## Birefringence and lattice parameter a of crystals of space group I4/m

Listed below are 14 crystals of space group I4/m together with their birefringence and lattice parameter a. The values come from PBEsol calculations performed in VASP. Calculations of this type leave open whether all of these crystals can be made, and a number of them exist only on paper.

<table>
<tr><th>crystal</th><th>birefringence, extraordinary less ordinary index</th><th>a (Å)</th></tr>
<tr><td>Ca2TiSnO6</td><td>0.029</td><td>5.46</td></tr>
<tr><td>Ba2ZrHfO6</td><td>0.000</td><td>5.90</td></tr>
<tr><td>Sr2HfTiO6</td><td>0.020</td><td>5.60</td></tr>
<tr><td>Ba2CaWO6</td><td>0.018</td><td>5.89</td></tr>
<tr><td>Mg2ZrTiO6</td><td>0.002</td><td>5.41</td></tr>
<tr><td>ZrTiPb2O6</td><td>0.022</td><td>5.65</td></tr>
<tr><td>Sr2CaMoO6</td><td>0.008</td><td>5.72</td></tr>
<tr><td>Ba2CaMoO6</td><td>0.015</td><td>5.87</td></tr>
<tr><td>Sr2NbBiO6</td><td>-0.026</td><td>5.84</td></tr>
<tr><td>Mg2HfTiO6</td><td>0.000</td><td>5.38</td></tr>
<tr><td>Sr2ZrSnO6</td><td>0.032</td><td>5.72</td></tr>
<tr><td>Sr2MgMoO6</td><td>0.013</td><td>5.54</td></tr>
<tr><td>La2ScAlO6</td><td>0.098</td><td>5.49</td></tr>
<tr><td>Sr2TaInO6</td><td>0.028</td><td>5.69</td></tr>
</table>

The lattice parameters a and birefringences listed here do not follow each other in any evident way. Among the crystals listed, La2ScAlO6 has the highest birefringence, at 0.098, while Sr2NbBiO6 has the lowest, at -0.026.